The following mean nearest-neighbour distance and surface energy of 12 films with (001) faces were calculated with UPET at the PET-OMat-S level.

\begin{tabular}{lrrrr}
\hline
crystal & crystal structure & film & mean nearest-neighbour distance (Å) & surface energy (J/m²) \\
\hline
In(001) & fcc & 12.0 Å & 3.36 & 0.3 \\
LaAsO3(001) & P2\_1/m & 6.1 Å & 1.93 & 0.4 \\
Li(001) & fcc & 17.2 Å & 3.05 & 0.4 \\
Ni2SiGe(001) & P2\_1 & 13.7 Å & 2.33 & 0.7 \\
Ti(001) & fcc & 12.3 Å & 2.80 & 1.4 \\
WGe(001) & P2\_13 & 12.5 Å & 2.54 & 1.7 \\
CoPd(001) & Fd-3m & 3.8 Å & 2.44 & 1.7 \\
NiSi(001) & Pnma & 8.3 Å & 2.28 & 1.8 \\
AlNi(001) & P2\_13 & 6.9 Å & 2.39 & 1.8 \\
MoO2(001) & P4\_2/mnm & 4.8 Å & 1.88 & 2.0 \\
TiCu(001) & P4/nmm & 17.8 Å & 2.59 & 2.4 \\
Ta(001) & bcc & 16.6 Å & 2.82 & 2.5 \\
\hline
\end{tabular}

The surface energies span 0.3 J/m² (In(001)) to 2.5 J/m² (Ta(001)). No clear link between surface energy and mean nearest-neighbour distance appears among these crystals.